# Reading a table of crystals of space group P4/mcc that contain oxygen: lattice parameter c, volume per atom, density and band gap

The table below lists the lattice parameter c, volume per atom, density and band gap of 6 crystals of space group P4/mcc that contain oxygen, all calculated with PBEsol in VASP.

| crystal | c (Å) | volume per atom (Å³) | density (g/cm³) | band gap (eV) |
|---|---|---|---|---|
| Sr2HfSnO6 | 8.255 | 13.3 | 7.07 | 3.58 |
| TaO4 | 5.377 | 10.5 | 7.74 | 0.00 |
| ZrTiPb2O6 | 8.187 | 13.0 | 8.29 | 2.04 |
| Sr2TiSnO6 | 8.059 | 12.5 | 5.80 | 2.67 |
| La2ScAlO6 | 7.951 | 11.9 | 6.23 | 3.27 |
| Sr2ZrSnO6 | 8.302 | 13.5 | 5.91 | 3.38 |

Crystals with a larger band gap tend, on the whole, to have a larger volume per atom as well. This does not hold for every pair. Although the band gap of La2ScAlO6 (3.27 eV) is larger than that of ZrTiPb2O6 (2.04 eV), the volume per atom of La2ScAlO6 is smaller: 11.9 Å³ against 13.0 Å³.